The data set covers 16 crystals that contain silver. For each of them it gives the density, formation energy, mean nearest-neighbour distance and minimum direct gap, calculated with r2SCAN using the unnamed plane-wave code.

\begin{tabular}{lrrrrr}
\hline
crystal & structure & density (g/cm³) & formation energy (eV/atom) & mean nearest-neighbour distance (Å) & minimum direct gap (eV) \\
\hline
NaGa2AgTe4 & I-4 & 5.0 & -0.508 & 2.7023 & 1.19 \\
Zn2AlAgTe4 & I-42m & 5.4 & -0.497 & 2.6559 & 1.58 \\
K2AlAgCl6 & Fm-3m & 2.8 & -1.749 & 2.6083 & 2.88 \\
AgSbSe & Pnma & 5.8 & -0.130 & 2.5941 & 0.18 \\
Ag2HgGeSe2S2 & Fmm2 & 5.9 & -0.274 & 2.3970 & 0.22 \\
GaInAg2S4 & I-4 & 4.8 & -0.624 & 2.3796 & 1.17 \\
AgSnBO4 & I-4 & 5.4 & -1.582 & 1.6681 & 1.57 \\
AgAsSeS & R3m & 6.0 & -0.083 & 2.6688 & 1.11 \\
In2CuAgTe2Se2 & C2 & 5.8 & -0.439 & 2.5576 & 0.22 \\
Ag2S & Pn-3m & 5.2 & -0.084 & 2.3355 & 1.91 \\
LiAl2AgTe4 & I-4 & 4.6 & -0.650 & 2.6687 & 2.37 \\
Ag2SiTe3 & Cmc2\_1 & 5.7 & -0.101 & 2.5960 & 0.91 \\
Al2CuAgTe4 & I-4 & 5.3 & -0.426 & 2.6318 & 1.56 \\
InAgS2 & I4/mcm & 5.6 & -0.394 & 2.6408 & 0.87 \\
Ag3PO4 & R3c & 6.4 & -1.225 & 1.8100 & 1.08 \\
Ag2O3 & Fdd2 & 7.0 & -0.045 & 1.9818 & 0.89 \\
\hline
\end{tabular}

On the whole, minimum direct gap and density move in opposite directions: where the minimum direct gap is larger, the density tends to be lower. One exception is Zn2AlAgTe4: its minimum direct gap is larger than that of GaInAg2S4 (1.58 eV against 1.17 eV), yet its density is higher, at 5.4 g/cm³ against 4.8 g/cm³. Of the entries, 4 contain aluminium. Their mean density is 4.5 g/cm³, while the remaining crystals average 5.7 g/cm³. Of all entries, Ag2O3 has the highest density (7.0 g/cm³) and K2AlAgCl6 the lowest (2.8 g/cm³).